Using VASP with optB88-vdW, we obtained the maximum zone-centre phonon frequency without LO shift, Debye temperature and minimum direct gap of 8 crystals of three elements, listed below.

| crystal | max. phonon at Γ, no LO shift (cm⁻¹) | elastic Debye temperature (K) | minimum direct gap (eV) |
|---|---|---|---|
| GeCO4 (I-4) | 951 | 465 | 4.7 |
| SrTiO3 (cubic perovskite) | 530 | 686 | 2.2 |
| HfPtSi (half-Heusler) | 251 | 290 | 2.1 |
| B4PN3 (P-43m) | 1160 | 1502 | 2.0 |
| ZrPtSi (half-Heusler) | 253 | 321 | 1.8 |
| TiPtSi (half-Heusler) | 281 | 354 | 1.7 |
| GaBP2 (P-4m2) | 658 | 613 | 0.9 |
| Pb3SeS2 (P-3m1) | 229 | 219 | 0.5 |

In this set, the Debye temperature spans 219 K (Pb3SeS2) to 1502 K (B4PN3). Crystals with a higher Debye temperature tend to have a higher maximum zone-centre phonon frequency without LO shift as well.

SrTiO3 and GeCO4 go against this trend: SrTiO3 has the higher Debye temperature of the two (686 K against 465 K), yet its maximum zone-centre phonon frequency without LO shift is lower (530 cm⁻¹ against 951 cm⁻¹). For the 3 crystals that contain silicon, the Debye temperature averages 322 K. The other crystals average 697 K.